Films with (110) faces: maximum atomic spin moment and mean nearest-neighbour distance

The table lists the maximum atomic spin moment and mean nearest-neighbour distance of 8 films with (110) faces, calculated with PBE in GPAW.

```
crystal         crystal structure                    film  max. spin moment of an atom (μB)  mean nearest-neighbour distance (Å)
Co(110)                       fcc                  16.2 Å                               1.9                                 2.44
MnAlAu2(110)              Heusler                   6.8 Å                               3.9                                 2.76
MnZn2Cu(110)               P4/mmm                   3.8 Å                               3.6                                 2.60
MnInNi2(110)              Heusler                   8.6 Å                               3.7                                 2.53
AlFe(110)               CsCl type                  10.2 Å                               1.9                                 2.48
FeCoNi2B2(110)               Fmm2                   5.4 Å                               2.6                                 2.03
Al2CoNi(110)               P4/mmm                   4.1 Å                               0.0                                 2.48
FeMo(110)                       –  9 Å, Fe at the surface                               2.6                                 2.52
```

In most pairs of crystals, the one with the larger mean nearest-neighbour distance also has the larger maximum atomic spin moment. Al2CoNi(110) breaks the pattern relative to FeCoNi2B2(110). Its mean nearest-neighbour distance is larger (2.48 Å against 2.03 Å), and still its maximum atomic spin moment is smaller (0.0 μB against 2.6 μB). The mean nearest-neighbour distance peaks at 2.76 Å for MnAlAu2(110) and bottoms out at 2.03 Å for FeCoNi2B2(110).